# Table of minimum optical phonon frequency, density of states near the Fermi level and Poisson's ratio for crystals that contain hafnium

Here we look at 13 crystals that contain hafnium. Their minimum optical phonon frequency, density of states near the Fermi level and Poisson's ratio were calculated with r2SCAN in the unnamed code and are given in the table.

```
crystal    structure  min. optical phonon at Γ (cm⁻¹)  DOS within 0.2 eV of the Fermi level (states/eV per atom)  Poisson's ratio
Hf2TiC3        P-3m1                           120.46                                                       0.13           0.1949
ZrHf2NbN4      I-4m2                            86.39                                                       0.37           0.2657
HfTi2CN2      I4/mmm                           188.32                                                       0.37           0.2059
ZrHfNb2N4      P-6m2                            85.11                                                       0.37           0.2603
Zr3HfN4         Cmmm                           130.26                                                       0.33           0.2518
HfTiN         Pmn2_1                            68.77                                                       0.42           0.2573
Hf3MoN4        P-6m2                            63.03                                                       0.48           0.3042
HfMo3N4        P-6m2                            80.64                                                       0.48           0.3069
HfTiC2        P4/mmm                           220.13                                                       0.13           0.1939
HfTiCO        P4/mmm                           186.31                                                       0.39           0.2423
HfTa3C4       P4/mmm                           116.56                                                       0.29           0.2134
HfTiAsC       P4/mmm                          -175.17                                                       0.40           0.2272
HfTa2C3        P-3m1                           101.20                                                       0.25           0.2027
```

The density of states near the Fermi level and the Poisson's ratio mostly rise together here. HfTiAsC and ZrHf2NbN4 go against this. Although HfTiAsC has the higher density of states near the Fermi level of the two, 0.40 states/eV per atom against 0.37 states/eV per atom, its Poisson's ratio is lower, 0.2272 against 0.2657. Averaged over the 7 crystals that contain carbon, the Poisson's ratio is 0.2115. For the rest it is 0.2744.

A short word on reading the phonon frequencies below: where a value is negative, the frequency is in fact imaginary, which means the structure is unstable in this form.